Minimum direct gap, density and lattice parameter a of crystals of space group P-43m that contain nitrogen, calculated values

The table below gives the minimum direct gap, density and lattice parameter a of 6 crystals of space group P-43m that contain nitrogen, as calculated with PBEsol in CP2K 2026.2.

```
crystal,minimum direct gap (eV),density (g/cm³),a (Å)
AlIn3N4,0.469,6.193,4.858
InB3N4,3.333,5.205,4.018
ScB3N4,3.448,3.552,3.966
AlB3N4,3.458,3.413,3.829
B4PN3,1.562,3.284,3.888
CuBC4N4,3.474,1.894,5.388
```

Crystals with a higher density tend, on the whole, to have a smaller minimum direct gap. The tendency does not hold for ScB3N4 and B4PN3. With a density of 3.552 g/cm³, ScB3N4 lies above B4PN3 at 3.284 g/cm³, yet the minimum direct gap of ScB3N4 is larger, with 3.448 eV against 1.562 eV.